Calculated data: effective electron mass and energy above the bulk of 14 single layers that contain sulfur. Method: LDA. Program: CP2K.

| crystal | electron mass (mₑ) | energy above the bulk (J/m²) |
|---|---|---|
| As2Te2S | 0.089 | 0.24 |
| Bi2TeSeS | 0.098 | 0.28 |
| Bi2Sb2Te5S | 0.099 | 0.27 |
| GaInS2 | 0.205 | 0.18 |
| Ga4Se3S | 0.205 | 0.15 |
| InS | 0.225 | 0.18 |
| SnS2 | 0.334 | 0.22 |
| ZrSeS | 0.380 | 0.26 |
| GaS | 0.502 | 0.17 |
| ZrS3 | 0.506 | 0.25 |
| Al2SeS | 0.518 | 0.15 |
| Mo2SeS3 | 0.530 | 0.33 |
| TiSn2S6 | 0.632 | 0.24 |
| MoTeS | 0.640 | 0.40 |

Sorting by energy above the bulk does not put the effective electron mass in any clear order.